Results for crystals of four elements: density, effective electron mass, elastic constant C33 and elastic constant C13

Below you will find density, effective electron mass, elastic constant C33 and elastic constant C13 of 20 crystals of four elements. The numbers come from PBE calculations run in VASP.

```
crystal      structure  density (g/cm³)  electron mass (mₑ)  C33 (GPa)  C13 (GPa)
Ag6MoSiO8           R3             5.90                 0.6         81         48
LaYGa2O6         P-3m1             5.66                 0.4        216        130
ZnCd2Te2Se        P3m1             5.44                 0.1         73         26
BaYbPBr            R3m             5.44                 0.5         48         19
Zn2Cd2Te3Se        R3m             5.44                 0.1         76         26
ZnAg2SiSe4         I-4             5.22                 0.1         61         44
ZnCd2HgS4         P3m1             5.18                 0.1        101         39
Zn2CdHgS4         P3m1             5.11                 0.1        113         40
LiNbTeO6            R3             5.08                 0.7        245         74
SrMgTeSe           R3m             4.58                 0.2         76         28
MgZnCdSe3         P3m1             4.55                 0.1         85         31
MgZn2HgS4         P3m1             4.46                 0.2        114         39
CsPbBr2Cl       P4/mmm             4.27                 0.2         47          7
Mg3Zn2CdSe6       P3m1             4.16                 0.1         85         31
CaTiSeO2        P4/mmm             4.09                 0.5        142         29
Zn6BeCdS8        P-42m             3.99                 0.2         98         56
MgZn6CdS8        P-42m             3.84                 0.2         88         54
CsLiBrCl        P4/nmm             3.28                 0.4         31          6
NaLiBrCl           R3m             2.74                 0.4         47         15
KLi2PS4          I-42m             2.01                 0.7         34         18
```

In most cases a higher elastic constant C13 goes along with a higher elastic constant C33. Compare Ag6MoSiO8 with CaTiSeO2: Ag6MoSiO8 has the higher elastic constant C13, 48 GPa against 29 GPa, and still its elastic constant C33 is lower, 81 GPa against 142 GPa. LaYGa2O6 comes out on top for elastic constant C13 with 130 GPa, while CsLiBrCl sits at the bottom with 6 GPa.